Crystals of space group I-4m2 that contain phosphorus and their calculated lattice thermal conductivity at 300 K, elastic constant C13 and density

For 19 crystals of space group I-4m2 that contain phosphorus, the table gives the lattice thermal conductivity at 300 K, elastic constant C13 and density. These are calculated values, obtained with PET-OMat-S in UPET.

```
crystal     lattice thermal conductivity at 300 K (W/(m K))  C13 (GPa)  density (g/cm³)
AlGa2Sb2P                                                17       36.3             4.54
AlIn2Sb2P                                                14       36.5             4.76
In3SbP2                                                  11       38.6             4.94
Al3Sb2P                                                  23       41.1             3.67
In3AsP2                                                  32       41.2             4.85
AlGa2SbP2                                                16       47.0             4.10
GaIn2P3                                                  39       47.1             4.43
AlGa2As2P                                                34       47.1             4.23
AlIn2AsP2                                                18       47.2             4.30
Al2In3P5                                                 25       51.1             3.83
Ga2InP3                                                  44       51.3             4.24
AlGa2AsP2                                                25       51.3             3.85
Al2InAsP2                                                27       52.1             3.61
AlGa2In2P5                                               31       52.2             3.99
Al3As2P                                                  45       52.8             3.20
Al2GaP3                                                  41       57.2             2.87
In2BP3                                                   10       60.2             4.46
Al2InP2N                                                 13       72.1             3.72
B3PN2                                                   152      155.1             3.29
```

Of all the crystals in the table, In3SbP2 has the highest density, 4.94 g/cm³, and Al2GaP3 the lowest, 2.87 g/cm³. The elastic constant C13 and the density tend to move in opposite directions: crystals with a higher elastic constant C13 usually have a lower density. In2BP3 and Al3Sb2P go against this. Although In2BP3 has the higher elastic constant C13 of the two (60.2 GPa and 41.1 GPa), its density of 4.46 g/cm³ is higher than the 3.67 g/cm³ of Al3Sb2P. Splitting the table in two, we find a mean density of 4.28 g/cm³ for the 11 crystals that contain indium and of 3.72 g/cm³ for the rest. The elastic constant C13 hardly differs between Al3Sb2P (41.1 GPa) and In3AsP2 (41.2 GPa). Their densities, however, are quite different, 3.67 g/cm³ against 4.85 g/cm³.

It should be remembered that not all of these crystals are known to be makeable. Calculations of this kind cannot settle that, and some exist only on paper.